Crystals that contain nitrogen and their minimum direct gap, density and mean nearest-neighbour distance

We ran r2SCAN calculations in VASP 6.6.1 on 9 crystals that contain nitrogen, and what you see in the table are the resulting minimum direct gap, density and mean nearest-neighbour distance. You get the mean atomic mass straight from the formula, so it isn't a calculated result.

\begin{tabular}{lrrrrr}
\hline
crystal & structure & mean atomic mass (u) & minimum direct gap (eV) & density (g/cm³) & mean nearest-neighbour distance (Å) \\
\hline
ScInAsN & P3m1 & 62.2 & 0.7 & 5.0 & 2.29 \\
GaIn2N3 & Immm & 56.9 & 1.0 & 8.1 & 2.21 \\
Y3Sc2InN6 & P-3m1 & 46.3 & 1.5 & 5.8 & 2.35 \\
Ca4HfN4 & P-1 & 43.9 & 1.7 & 4.3 & 2.23 \\
Hf3Ge3N8 & Pm & 61.8 & 1.8 & 7.2 & 1.90 \\
Mg3AsN & Pm-3m & 32.4 & 2.1 & 3.6 & 2.27 \\
ScGa5N6 & P-4m2 & 39.8 & 2.3 & 5.5 & 1.97 \\
Si5GeN8 & R-3m & 23.2 & 3.0 & 4.5 & 1.81 \\
AlB2N3 & Cc & 15.1 & 4.1 & 2.8 & 1.51 \\
\hline
\end{tabular}

- Among these crystals, GaIn2N3 has the highest density, 8.1 g/cm³, while AlB2N3 has the lowest, 2.8 g/cm³.
- There's a tendency here. Where the mean atomic mass is higher, the density is usually higher as well.
- Not every crystal fits, though. ScInAsN has a mean atomic mass of 62.2 u against 56.9 u for GaIn2N3, but its density, at 5.0 g/cm³, is lower than the 8.1 g/cm³ of GaIn2N3.
- Although the atoms of ScInAsN are heavier, it is the less dense of the two. The reason is that they take up more room: 20.5 Å³ per atom against 11.6 Å³ for GaIn2N3, and density is mean atomic mass divided by volume per atom.
- Compare ScInAsN and Hf3Ge3N8. Their mean atomic mass is nearly the same, 62.2 u and 61.8 u, but their density differs clearly, 5.0 g/cm³ against 7.2 g/cm³.
- The 3 crystals that contain indium have a mean density of 6.3 g/cm³, and the rest have one of 4.7 g/cm³.